## Table of density, mean nearest-neighbour distance and formation energy, crystals of space group Ima2 that contain silicon

The table lists density, mean nearest-neighbour distance and formation energy for 11 crystals of space group Ima2 that contain silicon. All values were calculated with MACE-MPA-0 in MACE.

\begin{tabular}{lrrr}
\hline
crystal & density (g/cm³) & mean nearest-neighbour distance (Å) & formation energy (eV/atom) \\
\hline
HfSiO4 & 2.94 & 1.73 & -3.146 \\
ZrSiO4 & 1.95 & 1.74 & -3.050 \\
TiSiO4 & 1.68 & 1.69 & -3.032 \\
SiO2 & 1.79 & 1.62 & -2.976 \\
SiGeO4 & 2.17 & 1.66 & -2.347 \\
ZrTaSi & 9.37 & 2.69 & -0.628 \\
TiTaSi & 8.97 & 2.60 & -0.622 \\
TaNbSi & 10.30 & 2.61 & -0.593 \\
Cs2SiAsP & 3.87 & 2.81 & -0.482 \\
TaWSi & 14.48 & 2.54 & -0.380 \\
FeSiPb & 9.32 & 2.61 & 0.341 \\
\hline
\end{tabular}

Where the formation energy is higher, the density is mostly higher too. SiO2 and HfSiO4 break the trend. The formation energy is higher for SiO2 (−2.976 eV/atom) than for HfSiO4 (−3.146 eV/atom). The density is lower for SiO2 (1.79 g/cm³) than for HfSiO4 (2.94 g/cm³).

The density is highest for TaWSi (14.48 g/cm³) and lowest for TiSiO4 (1.68 g/cm³). 4 crystals contain tantalum. Their mean density is 10.78 g/cm³. For the others it is 3.39 g/cm³.